Here the calculated density of states near the Fermi level and work function are shown for 15 films that contain niobium. The values come from PBEsol calculations carried out in GPAW 26.7.0.

```
crystal,crystal structure,film,DOS within 0.2 eV of the Fermi level (states/eV per atom),work function (eV)
Y2Nb2AuPd(110),–,"9 Å, Au at the surface",1.266,3.447
Nb2HCl(001),–,"8 Å, Cl at the surface",1.116,4.122
TaNb(100),–,"10 Å, Nb at the surface",0.901,3.725
NbW(010),Cmmm,9.0 Å,0.840,4.704
NbH(001),–,"8 Å, H at the surface",0.821,3.796
NbWMo(110),–,"9 Å, Nb at the surface",0.778,4.687
NbGe2(0001),P6_222,11.3 Å,0.775,4.259
NbVS4(010),Cmmm,8.3 Å,0.689,5.473
TiNbSi2(010),Immm,4.5 Å,0.580,3.794
TiNbSi2Ge2(100),C2,4.3 Å,0.516,4.409
NbVSe4(001),P2_1/c,8.6 Å,0.464,5.039
TaNb3O8(010),Cmmm,10.4 Å,0.449,3.795
TiNb3C4(110),–,"13 Å, Ti at the surface",0.396,3.644
Ta3Nb2C5(110),–,"8 Å, Nb at the surface",0.378,4.040
NbSi2(001),I4/mmm,8.2 Å,0.374,4.197
```

In this table, the work function and the density of states near the Fermi level show no clear relation to each other. At 1.266 states/eV per atom, the density of states near the Fermi level of Y2Nb2AuPd(110) is the highest in this set, while NbSi2(001) has the lowest density of states near the Fermi level, 0.374 states/eV per atom.